Calculated quantities: minimum direct gap and mean nearest-neighbour distance. Set: 17 crystals that contain oxygen. Method: PBEsol. Program: VASP 6.6.1.

```
crystal      structure  minimum direct gap (eV)  mean nearest-neighbour distance (Å)
LaB2ClO4           P-1                    4.645                                 1.66
SrPb2P2O8         R-3m                    3.959                                 1.75
In2O3             R-3m                    0.659                                 1.95
Al5GaAg6O12      P-31m                    1.547                                 1.97
TiSeO4            Cmmm                    1.150                                 1.97
ZnAlInO4          Imma                    2.107                                 1.97
MgNb2O6       P4_2/mnm                    2.274                                 1.99
BaTi2SnO6         Imm2                    1.908                                 1.99
Na2GeO2           C2/c                    1.809                                 2.01
SnSb2O6             R3                    1.953                                 2.04
MgCd3O4           Amm2                    0.288                                 2.08
ScInO3              R3                    3.109                                 2.08
Mg3Hf4SnO12       Im-3                    3.987                                 2.09
Zr2TiPb3O9        Cmmm                    2.490                                 2.11
BaZr2PbO6           Pm                    3.467                                 2.16
Lu2O3           P6/mmm                    2.289                                 2.21
Ca8Bi3PO2         Amm2                    1.149                                 2.63
```

Of all entries, LaB2ClO4 has the largest minimum direct gap, 4.645 eV, and MgCd3O4 the smallest, 0.288 eV. Sorting the entries by minimum direct gap does not produce any recognizable order in mean nearest-neighbour distance.

The 3 crystals that contain lead have a mean minimum direct gap of 3.305 eV. The others have a mean of 2.062 eV. The minimum direct gap is almost equal for TiSeO4 (1.150 eV) and Ca8Bi3PO2 (1.149 eV). The mean nearest-neighbour distance, however, differs clearly: 1.97 Å against 2.63 Å.